Calculated electron affinity and band gap of films with (11-20) faces that contain nitrogen

Listed below are 10 films with (11-20) faces that contain nitrogen with their electron affinity and band gap, as obtained from HSE06@PBE calculations in GPAW. Lattice parameters and atomic positions come from an earlier relaxation with PBE.

```
crystal,crystal structure,film,electron affinity (eV),band gap (eV)
BN(11-20),wurtzite,7.7 Å,2.1,5.5
GaAl3N4(11-20),P3m1,7.9 Å,3.0,3.6
MgSiN2(11-20),R3m,7.7 Å,3.0,2.8
Al5B5P2N8(11-20),–,"7 Å, P at the surface",3.3,2.8
Li4IN(11-20),R-3m,5.8 Å,1.8,2.7
ZnSiN2(11-20),R3m,9.2 Å,3.9,2.5
Al2Ga2SbP2N(11-20),–,"8 Å, N at the surface",3.7,2.0
MgGeN2(11-20),P3m1,9.7 Å,3.9,1.9
Ga2PN(11-20),–,"8 Å, N at the surface",4.0,1.8
GaBPN(11-20),R3m,9.6 Å,3.8,1.8
```

The table shows a tendency for the band gap to be smaller in crystals whose electron affinity is larger. Against the trend, GaAl3N4(11-20), although its electron affinity (3.0 eV) is larger than that of Li4IN(11-20) (1.8 eV), has a band gap of 3.6 eV, which is larger than the 2.7 eV of Li4IN(11-20). Mean electron affinity: 3.7 eV for the 4 crystals that contain phosphorus, 3.0 eV for the rest.